The following 17 point defects in crystals that contain aluminium were calculated with r2SCAN in VASP. The table gives their change in volume per atom and density of states near the Fermi level.

```
crystal    crystal structure                      defect  change in volume (%)  DOS within 0.4 eV of the Fermi level (states/eV per atom)
HfAl                  P4/mmm                    6.25% Nb                −0.578                                                      0.627
Al2Cu              CdI2 type                    5.56% Zn                −0.309                                                      0.259
LiAl2Rh              Heusler  Cd-doped, cell of 32 atoms                 1.581                                                      0.357
Al3Ir               P6_3/mmc                      25% Pt                 0.313                                                      0.152
Ti2AlN              P6_3/mmc                      25% Ga                −0.285                                                      0.420
TiTaAl6               P4/mmm  Hf-doped, cell of 32 atoms                 1.052                                                      0.311
Al2AgPd              Heusler                      25% Si                 0.080                                                      0.219
TiNbAlC                P-3m1                    12.5% Zr                 1.112                                                      0.329
Al2CoRh               P4/mmm                    12.5% Pd                 0.459                                                      0.273
AlRu               CsCl type                    6.25% Nb                 1.323                                                      0.655
Zr2HfAlC4               Pmmm                    12.5% Nb                −1.290                                                      0.316
ZrAl3                 I4/mmm                    8.33% Hg                 2.665                                                      0.279
MgAlB4                  Immm  Cd-doped, cell of 24 atoms                 4.478                                                      0.156
Al                    I4/mmm                    6.25% Ru                −2.887                                                      0.420
Al3Ni2                  R-3m                    12.5% Pd                 1.855                                                      0.606
AlNi               CsCl type  Pd-doped, cell of 32 atoms                 0.674                                                      0.443
Zr2Al4C5                R-3m                      25% In                 5.791                                                      0.129
```

The change in volume per atom and the density of states near the Fermi level show no clear relation in this table.